Net spin moment per atom, volume per atom and formation energy, computed for crystals of three elements

This table lists net spin moment per atom, volume per atom and formation energy for 11 crystals of three elements, all calculated with PBE in VASP.

```
crystal,net moment per atom (μB),volume per atom (Å³),formation energy (eV/atom)
VMnO4 (P2_1/c),0.665,9.9,-2.043
ScCoP (Pnma),0.002,13.7,-1.152
Ti4Ni4Si7 (I4/mmm),0.000,13.0,-0.712
V2Ni12P7 (P-6),0.000,11.3,-0.553
LuAl10Fe2 (Cmcm),0.000,15.5,-0.340
MnNiAs2 (P-3m1),0.584,15.0,-0.265
LaFeBi (Pnma),0.656,25.0,-0.255
Y4MnIn (F-43m),0.266,26.9,-0.146
Al5Co3Ru2 (P-6m2),0.192,13.7,0.045
FeAgGe4 (I4/mcm),0.000,16.8,0.079
CsMn2Bi2 (I4/mmm),1.669,33.8,0.094
```

In most cases, a crystal with a higher formation energy also has a larger volume per atom. Al5Co3Ru2 and LuAl10Fe2 don't follow the trend. The formation energy of Al5Co3Ru2 is 0.045 eV/atom, that of LuAl10Fe2 -0.340 eV/atom, yet Al5Co3Ru2 has the smaller volume per atom: 13.7 Å³ against 15.5 Å³. The range of formation energy runs from -2.043 eV/atom for VMnO4 up to 0.094 eV/atom for CsMn2Bi2.